Crystals that contain phosphorus, maximum zone-centre phonon frequency without LO shift and transverse speed of sound

Data: maximum zone-centre phonon frequency without LO shift and transverse speed of sound of 8 crystals that contain phosphorus, each value calculated in the unnamed code with r2SCAN+D3(BJ)-ATM.

| crystal | structure | max. phonon at Γ, no LO shift (cm⁻¹) | transverse speed of sound (km/s) |
|---|---|---|---|
| Al3AsP2 | Imm2 | 442 | 4.16 |
| Al3AsP2 | P3m1 | 449 | 4.16 |
| InBPN | P3m1 | 922 | 3.95 |
| Al2InSbP2 | P3m1 | 432 | 3.08 |
| In3AsP2 | Imm2 | 332 | 2.54 |
| In4SbP3 | P-43m | 305 | 2.45 |
| In2SbP | P-4m2 | 284 | 2.25 |
| SrHgPI | Pmm2 | 336 | 1.70 |

Of the crystals in the table, 3 contain aluminium. Their mean transverse speed of sound is 3.80 km/s, against 2.58 km/s for the remaining ones. Crystals with a higher transverse speed of sound mostly have a higher maximum zone-centre phonon frequency without LO shift as well. In4SbP3 and SrHgPI run against this tendency. In4SbP3 has the higher transverse speed of sound, 2.45 km/s against 1.70 km/s, but its maximum zone-centre phonon frequency without LO shift, 305 cm⁻¹, is lower than the 336 cm⁻¹ of SrHgPI.

The calculations leave open whether each of these crystals can be made. Some have so far only been described on paper.